**Computed elastic constant C11, Young's modulus, maximum zone-centre phonon frequency without LO shift and density of crystals of space group P-6m2**

The table lists elastic constant C11, Young's modulus, maximum zone-centre phonon frequency without LO shift and density for 11 crystals of space group P-6m2. All values were calculated with PET-OMAD-S in UPET 0.3.1.

| crystal | C11 (GPa) | Young's modulus (GPa) | max. phonon at Γ, no LO shift (cm⁻¹) | density (g/cm³) |
|---|---|---|---|---|
| BaAgAs | 106.0 | 68 | 170 | 6.5 |
| Cu2BiSb | 118.3 | 84 | 211 | 9.6 |
| Al3Ag | 126.7 | 68 | 312 | 4.8 |
| ScTi6Ta | 155.3 | 98 | 254 | 6.1 |
| GaIr2Pb | 156.2 | 93 | 183 | 14.8 |
| Al2CuPt | 159.2 | 126 | 343 | 9.2 |
| GaIr2Sn | 168.4 | 108 | 193 | 13.5 |
| ScTi6V | 170.0 | 123 | 286 | 4.7 |
| Mo2SbAs | 222.6 | 219 | 284 | 9.3 |
| NbAlC2 | 419.2 | 259 | 578 | 5.6 |
| NiRu3 | 507.4 | 368 | 268 | 11.8 |

The elastic constant C11 is highest for NiRu3 (507.4 GPa). It is lowest for BaAgAs (106.0 GPa). A higher elastic constant C11 mostly goes with a higher Young's modulus. This is a tendency, not a strict rule. One exception is Al3Ag. Its elastic constant C11 of 126.7 GPa exceeds the 118.3 GPa of Cu2BiSb. Its Young's modulus, 68 GPa, is nevertheless lower than the 84 GPa of Cu2BiSb.